### Table of elastic constant C13 and mean nearest-neighbour distance for crystals of four elements

In this round I calculated elastic constant C13 and mean nearest-neighbour distance for 10 crystals of four elements using UPET 0.3.1 with PET-OMat-S, and I list the values here.

| crystal | C13 (GPa) | mean nearest-neighbour distance (Å) |
|---|---|---|
| TiNi6Si3Ge3 (P-6m2) | 108 | 2.4220 |
| Ba2AlPSe6 (P4/mmm) | 32 | 2.7294 |
| RuMoSi3Ge (P4mm) | 105 | 2.5377 |
| AlGaAuP3 (P3m1) | 52 | 2.3819 |
| CdCu2PbTe4 (I-42m) | 36 | 2.6776 |
| Ba2NaLiAs2 (P-62m) | 20 | 3.1126 |
| Fe2Co4AgSi (R-3m) | 106 | 2.3925 |
| CrCdTeSe (R3m) | 30 | 2.6407 |
| AlNi2PtIr4 (R-3m) | 150 | 2.5311 |
| AlGa2AsN4 (P-42m) | 113 | 1.9666 |

As far as I can see, the elastic constant C13 tends to run against the mean nearest-neighbour distance: where the mean nearest-neighbour distance is larger, the elastic constant C13 is usually lower. The trend does not hold for AlNi2PtIr4 and AlGaAuP3. Although the mean nearest-neighbour distance of AlNi2PtIr4 is larger (2.5311 Å compared with 2.3819 Å), its elastic constant C13 of 150 GPa is higher than the 52 GPa of AlGaAuP3. I find the largest mean nearest-neighbour distance for Ba2NaLiAs2, at 3.1126 Å, and the smallest mean nearest-neighbour distance for AlGa2AsN4, at 1.9666 Å.